# Lattice parameter c, lattice parameter b and band gap of crystals of space group Cmcm that contain arsenic

The values in the table are computed ones: the lattice parameter c, lattice parameter b and band gap of 7 crystals of space group Cmcm that contain arsenic, from PBEsol runs in GPAW.

\begin{tabular}{lrrr}
\hline
crystal & c (Å) & b (Å) & band gap (eV) \\
\hline
NaAsF4 & 7.3591 & 8.2360 & 4.53 \\
Li9Sb2As & 8.1223 & 7.9015 & 0.46 \\
K2AgAs & 5.9587 & 7.8139 & 1.15 \\
K2AuAs & 6.1640 & 7.5478 & 0.93 \\
Al3Sb2As & 6.2105 & 6.8706 & 0.00 \\
V3AsP2 & 6.3224 & 5.4487 & 0.00 \\
AlAs & 5.2485 & 5.2665 & 0.00 \\
\hline
\end{tabular}

The band gap and the lattice parameter b broadly move together here. Where the band gap is larger, the lattice parameter b is mostly larger too. Compare K2AgAs with Li9Sb2As. Although K2AgAs has a larger band gap (1.15 eV versus 0.46 eV), its lattice parameter b is smaller (7.8139 Å versus 7.9015 Å).